**Crystals of space group P6_3mc that contain carbon compared by lattice parameter a and elastic constant C33**

We report lattice parameter a and elastic constant C33 of 7 crystals of space group P6_3mc that contain carbon, all computed with PBE using VASP.

| crystal | a (Å) | C33 (GPa) |
|---|---|---|
| SiPbC2 | 3.417 | 322.4 |
| HfSiC2 | 3.369 | 357.9 |
| TaSiC2 | 3.225 | 397.1 |
| GeSiC2 | 3.173 | 473.7 |
| MoSiC2 | 3.114 | 425.4 |
| WSiC2 | 3.109 | 456.6 |
| SiC | 3.094 | 533.1 |

Among these crystals, SiC shows the highest elastic constant C33 and SiPbC2 the lowest, with 533.1 GPa and 322.4 GPa. A larger lattice parameter a tends to go with a lower elastic constant C33. Counter to this, the elastic constant C33 of GeSiC2 (473.7 GPa) is higher than that of MoSiC2 (425.4 GPa), although GeSiC2 has the larger lattice parameter a (3.173 Å against 3.114 Å).